**Computed electron affinity and minimum direct gap for films with (110) faces**

We calculated the electron affinity and minimum direct gap of 10 films with (110) faces using PBEsol as implemented in CP2K 2026.2. The table below collects the values. Before these calculations, the crystal structures had been relaxed with PBE.

| crystal | crystal structure | film | electron affinity (eV) | minimum direct gap (eV) |
|---|---|---|---|---|
| CsH(110) | CsCl type | 8.2 Å | 0.689 | 2.37 |
| AgBiO2(110) | Pmc2_1 | 10.6 Å | 2.867 | 1.64 |
| SiO2(110) | C222_1 | 4.4 Å | 3.051 | 5.31 |
| LiInTe2(110) | I-42d | 4.6 Å | 3.908 | 1.70 |
| BN(110) | zinc blende | 7.7 Å | 4.248 | 2.98 |
| In2AsP(110) | I-42d | 12.9 Å | 4.282 | 0.68 |
| InP(110) | zinc blende | 10.5 Å | 4.301 | 1.01 |
| InAlN2(110) | I-42d | 6.7 Å | 4.418 | 1.22 |
| MgZnCd2S2O2(110) | Amm2 | 8.7 Å | 4.427 | 1.17 |
| AgIO4(110) | I-42m | 7.4 Å | 6.140 | 0.91 |

Crystals with a larger minimum direct gap mostly had a smaller electron affinity. A counterexample came from BN(110) and AgBiO2(110): with 2.98 eV the minimum direct gap of BN(110) was larger than the 1.64 eV of AgBiO2(110), but its electron affinity of 4.248 eV was larger than 2.867 eV. The comparison of MgZnCd2S2O2(110) with In2AsP(110) turned up a further case. The minimum direct gap of MgZnCd2S2O2(110) was larger (1.17 eV versus 0.68 eV), and yet the electron affinity of MgZnCd2S2O2(110) was larger (4.427 eV versus 4.282 eV). Averaged over the 4 crystals that contain indium, the minimum direct gap came to 1.15 eV. For the others it was 2.40 eV.